Calculated density of states near the Fermi level and maximum shift of a host atom of point defects in crystals that contain magnesium

Using VASP with PBEsol, we computed the density of states near the Fermi level and maximum shift of a host atom for a set of 13 point defects in crystals that contain magnesium, listed in the table that follows.

```
crystal	crystal structure	defect	DOS within 0.4 eV of the Fermi level (states/eV per atom)	max. shift of a host atom (Å)
Mg5TeS4	R-3m	Cu interstitial, cell of 31 atoms	0.10	0.196
MgAgSb	I-4m2	Ag-on-Mg antisite, +1.2% biaxial strain in the (001) plane, cell of 24 atoms	0.19	0.051
Mg4InSb	R-3m	N interstitial, cell of 25 atoms	0.24	2.056
LaMg4Si3	P4/mmm	H interstitial, cell of 33 atoms	0.26	0.235
MgPd	CsCl type	Pd vacancy, cell of 31 atoms	0.36	0.050
Mg4PbAs2P2	P4/mmm	Pb interstitial, cell of 37 atoms	0.41	0.271
Mg10InAs	Amm2	As-on-Mg antisite (site 3 of 7), cell of 36 atoms	0.41	0.397
Mg	fcc	N interstitial, cell of 28 atoms	0.46	0.073
CaMg14Mn	Amm2	C interstitial, cell of 33 atoms	0.50	0.290
LiMgPt4	P-6	Mg-on-Li antisite, cell of 36 atoms	0.51	0.078
MgAlMo4	C2/m	Mo-on-Mg antisite, cell of 36 atoms	0.76	0.138
NaMg4Sc	F-43m	Sc-on-Na antisite, cell of 24 atoms	0.86	0.152
Sr4LiMg	I422	Li vacancy, cell of 23 atoms	1.16	0.205
```

Across this set, knowing the density of states near the Fermi level of a crystal says little about its maximum shift of a host atom.